The table lists 10 point defects in crystals that contain gold. For each, the distance to the site's neighbours and change in volume per atom come from CHGNet 0.3.0 calculations run in the chgnet package.

| crystal | crystal structure | defect | mean distance to neighbours (Å) | change in volume (%) |
|---|---|---|---|---|
| CrAuO2 | R-3m | 14.3% Zn | 1.9701 | -0.4 |
| CuAuO | Cmme | Pb-doped, cell of 24 atoms | 2.4397 | 5.6 |
| MgAuSb | I-4m2 | Si-doped, −2% biaxial strain in the (001) plane, cell of 24 atoms | 2.5859 | -2.0 |
| KNa2AuO2 | Pnnm | 12.5% Cl | 2.7836 | 10.8 |
| AgAu2Pt3 | C2 | 8.33% Li | 2.8703 | -0.4 |
| Au | fcc | 3.7% Ga | 2.9021 | -0.5 |
| ZnAu3 | Cmce | 4.17% In | 2.9721 | 1.3 |
| AuSn | NiAs type | 6.25% Ag | 2.9729 | 0.0 |
| CuAuSn8 | C222 | Li-doped, cell of 40 atoms | 3.0128 | 1.6 |
| LuAu | CsCl type | 6.25% Zr | 3.0458 | -0.5 |

In this table the change in volume per atom and the distance to the site's neighbours show no clear relation.